For 19 crystals that contain bismuth I calculated the mean nearest-neighbour distances with r2SCAN, using GPAW 26.7.0. The results are in the table. I did not calculate the mean atomic mass. It is fixed by the formula of each crystal.

| crystal | structure | mean atomic mass (u) | mean nearest-neighbour distance (Å) |
|---|---|---|---|
| NaHg2Bi | Heusler | 158.29 | 3.2538 |
| Al2BiSb | R3m | 96.18 | 2.6950 |
| BiCl3 | ReO3 type | 78.83 | 2.6971 |
| KHf2BiO6 | Fm-3m | 70.11 | 2.2248 |
| Cu3BiTe4 | Fmm2 | 113.75 | 2.6078 |
| CuBiO2 | P2_1/m | 76.13 | 1.9146 |
| Ga4Bi2SbP | I-42m | 106.20 | 2.5259 |
| Na3BiSe4 | I-43m | 74.23 | 2.7840 |
| K3Bi | P6_3/mmc | 81.57 | 3.5966 |
| Ag2BiSb | P-6m2 | 136.62 | 2.8611 |
| Mg3Cu3Bi4 | P-43m | 109.95 | 2.7557 |
| BaSrScBiO6 | R3 | 57.49 | 2.2066 |
| SrAg2BiP | I4mm | 108.66 | 2.8218 |
| Ba2NbBiO6 | Amm2 | 67.25 | 2.1357 |
| LuPdBi | half-Heusler | 163.46 | 2.8627 |
| NaHf2BiO6 | Fm-3m | 68.49 | 2.2142 |
| CsBi2 | cubic Laves | 183.62 | 3.6593 |
| Ca4SnBi | P4mm | 81.33 | 3.2110 |
| V3Bi2 | R-3m | 114.16 | 2.6877 |

The mean nearest-neighbour distance ranges from 1.9146 Å for CuBiO2 to 3.6593 Å for CsBi2. On the whole, the mean nearest-neighbour distance is larger where the mean atomic mass is higher. An exception is V3Bi2: its mean atomic mass is higher than that of Ca4SnBi (114.16 u against 81.33 u), yet its mean nearest-neighbour distance is smaller (2.6877 Å against 3.2110 Å). Likewise, Ga4Bi2SbP does not follow the trend when set against Na3BiSe4: with 106.20 u its mean atomic mass is higher than the 74.23 u of Na3BiSe4, and still its mean nearest-neighbour distance is smaller (2.5259 Å vs. 2.7840 Å). I keep in mind that calculations like these say nothing about whether each crystal can be made, and some exist only on paper.